The table contains 8 gallium-doped crystals. For each crystal it shows the change in volume per atom, distance to the site's neighbours and density of states near the Fermi level, calculated with PBE in VASP 6.6.1.

| crystal | crystal structure | defect | change in volume (%) | mean distance to neighbours (Å) | DOS within 0.4 eV of the Fermi level (states/eV per atom) |
|---|---|---|---|---|---|
| SiGe2Pb | Pmm2 | Ga-doped, cell of 32 atoms | -2.189 | 2.47 | 0.15 |
| CdSnBiP | R3m | Ga-doped, cell of 28 atoms | -1.743 | 2.32 | 0.15 |
| Al3Pt2 | P-3m1 | Ga-doped, cell of 30 atoms | 0.231 | 2.61 | 0.20 |
| Ir2Si3 | P-3m1 | Ga-doped, cell of 30 atoms | 0.504 | 2.58 | 0.21 |
| Al3Ru2 | I4/mmm | Ga-doped, cell of 25 atoms | 0.149 | 2.82 | 0.32 |
| ZnAl4Pd | I422 | Ga-doped, cell of 24 atoms | 0.526 | 2.68 | 0.33 |
| CoIr2Si6 | P-3m1 | Ga-doped, cell of 36 atoms | 0.098 | 2.74 | 0.36 |
| Si | I4_1/amd | Ga-doped, cell of 32 atoms | 0.925 | 2.64 | 0.37 |

The table shows a tendency for the distance to the site's neighbours to increase with the density of states near the Fermi level. Some crystals do not fit this tendency. Compare Ga-doped Si and Ga-doped Al3Ru2. Ga-doped Si has the higher density of states near the Fermi level, 0.37 states/eV per atom against 0.32 states/eV per atom. Its distance to the site's neighbours, however, is smaller: 2.64 Å against 2.82 Å.